For 8 films with (110) faces I calculated the work function, mean nearest-neighbour distance and surface energy with PBEsol, using GPAW 26.7.0, and the following table sets out the results.

```
crystal        crystal structure    film  work function (eV)  mean nearest-neighbour distance (Å)  surface energy (J/m²)
AuPd(110)                 P4/mmm   8.0 Å               5.427                               2.7866                   1.60
TaAl(110)                 P4/mmm   6.0 Å               4.202                               2.7866                   2.30
Ta2AlGa(110)                Pmmm   9.3 Å               4.819                               2.7553                   1.87
MnAl(110)                 P4/mmm  15.5 Å               4.622                               2.5692                   2.20
WSiGe(110)                  I4mm   6.9 Å               4.429                               2.5412                   2.21
Nb3Co2Mo(110)               Fmm2   6.4 Å               4.348                               2.4687                   2.97
TaP(110)                  I4_1md   7.0 Å               4.217                               2.4455                   2.63
MnFe(110)              CsCl type   5.9 Å               5.025                               2.3687                   3.15
```

If we sort the table by surface energy, AuPd(110) comes at one end with 1.60 J/m² and MnFe(110) at the other with 3.15 J/m². On the whole, crystals with a higher surface energy have a smaller mean nearest-neighbour distance, though the rule is not strict. Compare TaAl(110) and MnAl(110). The surface energy is 2.30 J/m² for TaAl(110) and 2.20 J/m² for MnAl(110), the mean nearest-neighbour distance 2.7866 Å and 2.5692 Å. Here the crystal with the higher surface energy has the larger mean nearest-neighbour distance, contrary to the trend.